Density of states near the Fermi level and work function across a set of films with (111) faces

For 9 films with (111) faces the table gives density of states near the Fermi level and work function. The numbers were calculated with PBE, run in GPAW 26.7.0. The atoms sit where a prior PBEsol relaxation put them.

```
crystal         crystal structure                     film  DOS within 0.2 eV of the Fermi level (states/eV per atom)  work function (eV)
Ni(111)                       fcc                   10.0 Å                                                       1.67                5.11
CoCu3(111)             Cu3Au type                    8.2 Å                                                       1.04                4.90
LiZnPt6(111)                    –   9 Å, Li at the surface                                                       0.96                4.90
Cu2Ru3(111)                     –  11 Å, Cu at the surface                                                       0.91                4.46
ZnGaPt6(111)                    –   9 Å, Ga at the surface                                                       0.84                5.09
Mo(111)                       bcc                    8.1 Å                                                       0.74                4.01
In(111)                       bcc                   10.7 Å                                                       0.51                3.75
Ni3Cu2Si4(111)                  –   9 Å, Cu at the surface                                                       0.42                4.22
Cu3Au(111)             Cu3Au type                   10.7 Å                                                       0.38                4.49
```

On the whole, the crystals with a larger work function are also the ones with a higher density of states near the Fermi level. Take Cu3Au(111) and Mo(111): the work function is larger for Cu3Au(111) (4.49 eV against 4.01 eV), but the density of states near the Fermi level is lower (0.38 states/eV per atom against 0.74 states/eV per atom). The work function barely separates Ni(111) (5.11 eV) from ZnGaPt6(111) (5.09 eV). The density of states near the Fermi level does: 1.67 states/eV per atom against 0.84 states/eV per atom.